# Table of change in volume per atom and maximum atomic spin moment for rhodium-doped crystals

The table below lists the change in volume per atom and maximum atomic spin moment of 9 rhodium-doped crystals, as calculated with r2SCAN+rVV10 in the unnamed code.

| crystal | crystal structure | defect | change in volume (%) | max. spin moment of an atom (μB) |
|---|---|---|---|---|
| FeNi3 | Cu3Au type | Rh-doped, cell of 32 atoms | 0.910 | 3.23 |
| BiFeO3 | R3c | Rh-doped, cell of 40 atoms | -1.964 | 3.88 |
| PbTe | rock salt | Rh-doped, cell of 32 atoms | -2.299 | 0.54 |
| SiN2 | Pa-3 | Rh-doped, cell of 48 atoms | 1.788 | 0.45 |
| LiLa2FeO6 | R-3 | Rh-doped, cell of 40 atoms | 1.755 | 2.44 |
| ZrO2 | P4_2/nmc | Rh-doped, cell of 48 atoms | 0.053 | 0.61 |
| GaN | wurtzite | Rh-doped, cell of 36 atoms | 1.071 | 1.11 |
| GeSe | Pnma | Rh-doped, cell of 32 atoms | -3.042 | 0.48 |
| ZnTe | zinc blende | Rh-doped, cell of 32 atoms | -0.118 | 1.53 |

No clear connection between the change in volume per atom and the maximum atomic spin moment can be seen among these crystals.